Computed density, volume per atom and formation energy across crystals of space group Cm that contain sulfur

For this exercise we computed the density, volume per atom and formation energy of 8 crystals of space group Cm that contain sulfur with SevenNet-0, using SevenNet 0.13.0, and collected the results in the following table.

| crystal | density (g/cm³) | volume per atom (Å³) | formation energy (eV/atom) |
|---|---|---|---|
| Cd7Te4Se2S | 5.4 | 32.898 | -0.537 |
| Cd3HgS4 | 5.2 | 26.518 | -0.509 |
| NaYSeS | 3.8 | 24.594 | -1.787 |
| Cd2Pb8Te5S5 | 7.3 | 30.696 | -0.456 |
| Zn5CdSe3S3 | 4.7 | 22.863 | -0.729 |
| SnPb2SeS2 | 6.8 | 27.452 | -0.505 |
| MgPb4Se2S3 | 6.9 | 26.528 | -0.691 |
| CuAg2SeC3S2N3 | 3.1 | 22.147 | 0.178 |

On the whole, the volume per atom rises along with the density: where the density is higher, the volume per atom is usually larger too. You can see an exception in MgPb4Se2S3 and Cd7Te4Se2S: MgPb4Se2S3 has the higher density of the two, 6.9 g/cm³ compared with 5.4 g/cm³, and still its volume per atom (26.528 Å³) is smaller than that of Cd7Te4Se2S (32.898 Å³). Throughout this exercise we use the relation that density equals mean atomic mass over volume per atom. Expressing the mass in u and the volume in Å³, we multiply by 1.6605 to reach g/cm³.